## Crystals of space group C2/c: band gap and net spin moment per atom

The following table gives band gap and net spin moment per atom for 9 crystals of space group C2/c, as calculated by VASP at the PBE level. Mean atomic masses are obtained from the formulas and are independent of the calculations.

| crystal | band gap (eV) | mean atomic mass (u) | net moment per atom (μB) |
|---|---|---|---|
| Fe4B3 | 0.000 | 36.5 | 0.94 |
| CaCo2O4 | 0.000 | 31.7 | 0.00 |
| FeHO2 | 0.378 | 22.2 | 0.00 |
| NaTiSi2O6 | 0.183 | 22.3 | 0.10 |
| MgRuO3 | 0.000 | 34.7 | 0.40 |
| CdCoO3 | 0.000 | 43.9 | 0.20 |
| CaNiSi2O6 | 1.617 | 25.1 | 0.20 |
| KFeTe2 | 0.234 | 87.5 | 0.00 |
| Li3Ni2SbO6 | 0.521 | 29.7 | 0.33 |

There is no evident relation between band gap and net spin moment per atom among these crystals.